# Tin-doped crystals: computed change in volume per atom and distance to the site's neighbours

The table below lists change in volume per atom and distance to the site's neighbours for 19 tin-doped crystals, all calculated with SevenNet-l3i5+D3(BJ) in SevenNet.

| crystal | crystal structure | defect | change in volume (%) | mean distance to neighbours (Å) |
|---|---|---|---|---|
| BaMg2Bi2 | P-3m1 | Sn-doped, cell of 30 atoms | −0.1 | 2.889 |
| LiInI2Br2 | P2/m | Sn-doped, cell of 24 atoms | −0.2 | 2.854 |
| GaIn7Sb7As | Cm | Sn-doped, cell of 32 atoms | 0.2 | 2.807 |
| Ga4Te2SeS | P3m1 | Sn-doped, cell of 32 atoms | 0.8 | 2.760 |
| InSe | R3m | Sn-doped, cell of 28 atoms | −0.4 | 2.713 |
| ZrCoBi | half-Heusler | Sn-doped, cell of 24 atoms | −0.3 | 2.643 |
| Ga3InSe2S2 | P3m1 | Sn-doped, cell of 32 atoms | 0.9 | 2.614 |
| Al4AsP3 | Amm2 | Sn-doped, cell of 48 atoms | 1.7 | 2.611 |
| Ga2AsP | R3m | Sn-doped, cell of 28 atoms | 2.0 | 2.580 |
| AlIn2SbP2 | P3m1 | Sn-doped, cell of 36 atoms | 0.1 | 2.558 |
| Ga3InS4 | P3m1 | Sn-doped, cell of 32 atoms | 1.2 | 2.533 |
| Al3Ga2InP6 | Cm | Sn-doped, cell of 36 atoms | 1.3 | 2.508 |
| MgZnO2 | P3m1 | Sn-doped, cell of 48 atoms | 1.9 | 2.257 |
| Ta3N5 | Cmcm | Sn-doped, cell of 48 atoms | 0.7 | 2.169 |
| LaYTa2O8 | P2 | Sn-doped, cell of 24 atoms | 1.0 | 2.107 |
| Ga2O3 | R-3c | Sn-doped, cell of 40 atoms | 1.8 | 2.098 |
| Al3GaO6 | R3 | Sn-doped, cell of 40 atoms | 2.8 | 2.089 |
| TiO2 | P4_2/mnm | Sn-doped, cell of 24 atoms | 2.3 | 2.061 |
| Sr2HfTiO6 | I4/m | Sn-doped, cell of 40 atoms | 1.4 | 2.046 |

For change in volume per atom, the range runs from −0.4 % for Sn-doped InSe up to 2.8 % for Sn-doped Al3GaO6. Sorting by change in volume per atom mostly sorts by distance to the site's neighbours in reverse: crystals with a larger change in volume per atom generally show a smaller distance to the site's neighbours. The trend breaks for Sn-doped Al4AsP3 and Sn-doped Ta3N5. With 1.7 % against 0.7 %, the change in volume per atom of Sn-doped Al4AsP3 is larger, while its distance to the site's neighbours of 2.611 Å is larger than the 2.169 Å of Sn-doped Ta3N5. Averaged over the 6 crystals that contain oxygen, the change in volume per atom is 1.9 %. The others average 0.6 %.